Worked example with crystals that contain arsenic: effective electron mass, minimum direct gap and effective hole mass

In this example, SIESTA and WC were used to calculate the effective electron mass, minimum direct gap and effective hole mass for 6 crystals that contain arsenic, and the results are collected in the table below. As a preparation step, all crystal structures were relaxed with PBE. Unlike the other columns, the mean atomic mass comes from the formula alone, not from the calculations. One caution: a calculation like this cannot show that all of these crystals can be made, and some of them exist only on paper.

```
crystal      structure  mean atomic mass (u)  electron mass (mₑ)  minimum direct gap (eV)  hole mass (mₑ)
Al2BAsN4            Pm                    24               0.949                      2.4            1.35
Al6BAs6P          Imm2                    47               0.389                      1.0            0.26
Al6InAs6P         Imm2                    54               0.365                      1.2            0.24
AlGa5As2P4        P3m1                    54               0.215                      0.8            0.17
Al2Ga3As5        I-4m2                    64               0.047                      0.7            0.11
Al2In3As2P3        R3m                    64               0.059                      0.5            0.15
```

The largest minimum direct gap belongs to Al2BAsN4, at 2.4 eV. At the other end sits Al2In3As2P3, whose minimum direct gap of 0.5 eV is the smallest in the table. As a general pattern, the minimum direct gap tends to be larger where the effective electron mass is larger. Some crystals may not follow it. Not every pair follows it. Compare Al6BAs6P and Al6InAs6P: the effective electron mass of Al6BAs6P is 0.389 mₑ, that of Al6InAs6P is 0.365 mₑ, but for the minimum direct gap we find 1.0 eV for Al6BAs6P and 1.2 eV for Al6InAs6P, so the minimum direct gap of Al6BAs6P is smaller.